Table of shear modulus, mean nearest-neighbour distance and maximum zone-centre phonon frequency without LO shift for crystals of space group C2/m that contain nitrogen

This data set holds 9 crystals of space group C2/m that contain nitrogen with their shear modulus, mean nearest-neighbour distance and maximum zone-centre phonon frequency without LO shift, all calculated with GFN1-xTB using tblite 0.8.0.

| crystal | shear modulus (GPa) | mean nearest-neighbour distance (Å) | max. phonon at Γ, no LO shift (cm⁻¹) |
|---|---|---|---|
| B3AsN2 | 77.8 | 1.57 | 1274 |
| V3CN2 | 92.0 | 2.02 | 511 |
| ZrTi6N7 | 112.5 | 2.04 | 477 |
| ZrTi5N6 | 112.0 | 2.04 | 476 |
| ZrTi7N8 | 112.0 | 2.05 | 491 |
| Ti5CN4 | 109.1 | 2.08 | 536 |
| Ti3CN2 | 116.7 | 2.08 | 558 |
| Ti5C2N3 | 121.9 | 2.08 | 569 |
| Ti4CN3 | 112.7 | 2.09 | 538 |

In most pairs of crystals, the one with the larger mean nearest-neighbour distance also had the higher shear modulus. Ti5CN4 and ZrTi6N7 did not fit this. The mean nearest-neighbour distance of Ti5CN4 was larger (2.08 Å against 2.04 Å), but its shear modulus, 109.1 GPa, was lower than the 112.5 GPa of ZrTi6N7. The mean nearest-neighbour distance was about the same for V3CN2 (2.02 Å) and ZrTi6N7 (2.04 Å), while the shear modulus was not: 92.0 GPa for V3CN2, 112.5 GPa for ZrTi6N7. The shear modulus ranged from 77.8 GPa for B3AsN2 to 121.9 GPa for Ti5C2N3.